**Films that contain ruthenium: surface energy and work function**

This table gives the surface energy and work function of 9 films that contain ruthenium as calculated with r2SCAN in GPAW 26.7.0.

| crystal | crystal structure | film | surface energy (J/m²) | work function (eV) |
|---|---|---|---|---|
| RuGe(110) | CsCl type | 17.0 Å | 1.345 | 4.8 |
| BaRu2O6(11-20) | P-31m | 7.9 Å | 0.657 | 5.0 |
| PtRuSiGe(001) | P2_1 | 14.8 Å | 1.622 | 4.4 |
| NiPtRu2(110) | Pmmm | 6.5 Å | 2.091 | 5.1 |
| Al2Ru(110) | I4/mmm | 8.9 Å | 1.890 | 4.4 |
| NiRuSi2(100) | P2_1 | 9.2 Å | 1.929 | 4.4 |
| YRu2Si2(100) | I4/mmm | 8.3 Å | 2.375 | 4.4 |
| In3Ru(001) | P4_2/mnm | 7.2 Å | 1.423 | 4.3 |
| TiNbRu2(110) | Heusler | 8.7 Å | 2.227 | 4.5 |

The surface energy spans from 0.657 J/m² for BaRu2O6(11-20) to 2.375 J/m² for YRu2Si2(100). Sorting by work function does not put the surface energy values into any recognisable order.